Table of electron affinity, ionisation energy and band gap: films with (100) faces that contain oxygen

For 12 films with (100) faces that contain oxygen, the following table gives the electron affinity, ionisation energy and band gap. All values were calculated with PBE, using CP2K 2026.2. The calculations use structures that had previously been relaxed with PBEsol.

| crystal | crystal structure | film | electron affinity (eV) | ionisation energy (eV) | band gap (eV) |
|---|---|---|---|---|---|
| Bi2Se2O(100) | P4/nmm | 4.0 Å | 4.5 | 5.6 | 1.080 |
| BiVO4(100) | P4/nbm | 5.6 Å | 5.2 | 7.6 | 2.436 |
| BaSrTiO4(100) | I4mm | 3.9 Å | 1.1 | 4.0 | 2.844 |
| ScTaO4(100) | Cmmm | 13.3 Å | 5.8 | 6.7 | 0.935 |
| BaTa2O6(100) | Pbam | 9.1 Å | 3.0 | 5.8 | 2.798 |
| TiSiO4(100) | Pmn2_1 | 8.4 Å | 4.1 | 6.3 | 2.204 |
| Al2In2S5O(100) | C2 | 18.1 Å | 4.9 | 5.8 | 0.921 |
| ZrTiO4(100) | – | 10 Å, O at the surface | 4.1 | 6.5 | 2.378 |
| TiO2(100) | P2_1/c | 4.7 Å | 5.3 | 7.7 | 2.416 |
| TaAlO4(100) | C2/m | 17.4 Å | 3.8 | 7.7 | 3.822 |
| ZrHfO4(100) | P2_1 | 5.0 Å | 3.9 | 7.3 | 3.390 |
| ScNbO4(100) | Pmn2_1 | 5.1 Å | 3.4 | 6.6 | 3.212 |

By and large, the band gap falls as the electron affinity rises in this table, so that a larger electron affinity usually means a smaller band gap. An exception is BiVO4(100): its electron affinity is larger than that of TiSiO4(100) (5.2 eV against 4.1 eV), yet its band gap is larger (2.436 eV against 2.204 eV). The band gap ranges from 0.921 eV for Al2In2S5O(100) to 3.822 eV for TaAlO4(100).